The table below lists the defect formation energy, outward shift of the neighbours and maximum shift of a host atom of 11 silicon vacancies, as calculated with MACE-MPA-0+D3(BJ) in MACE.

```
crystal     crystal structure                                      defect  defect formation energy (eV)  mean outward shift of neighbours (Å)  max. shift of a host atom (Å)
SrCaSi                   Pnma                Si vacancy, cell of 23 atoms                           2.4                                 0.040                           0.17
Th2SiGeO8               I-4m2                Si vacancy, cell of 47 atoms                          14.7                                 0.195                           0.22
Zn4Si3GeN8                 P1  Si vacancy (site 2 of 3), cell of 31 atoms                          11.1                                 0.192                           0.25
Si2N2O                 Cmc2_1                Si vacancy, cell of 29 atoms                          12.2                                 0.121                           0.26
Mg2SiO4                  Pbam                Si vacancy, cell of 27 atoms                          13.5                                 0.230                           0.27
SnSiO4                   Cmmm                Si vacancy, cell of 23 atoms                          13.4                                 0.181                           0.32
Si4SnC5                  P3m1  Si vacancy (site 1 of 4), cell of 29 atoms                           5.8                                 0.295                           0.33
SiC                      P3m1  Si vacancy (site 1 of 3), cell of 23 atoms                           3.7                                 0.189                           0.34
SiO2                    I-42d                Si vacancy, cell of 23 atoms                           7.0                                −0.055                           0.36
Si2CO6                     C2                Si vacancy, cell of 35 atoms                          14.4                                −0.075                           0.39
MgZnSiO4                 Imma                Si vacancy, cell of 27 atoms                          11.6                                 0.283                           0.41
```

Of the crystals listed, the Si vacancy in Si4SnC5 has the largest outward shift of the neighbours, 0.295 Å, and the Si vacancy in Si2CO6 the smallest, −0.075 Å. The outward shift of the neighbours does not follow the maximum shift of a host atom in any evident way here. Only neutral defects are treated, and the exchange of atoms is taken with respect to the pure elements.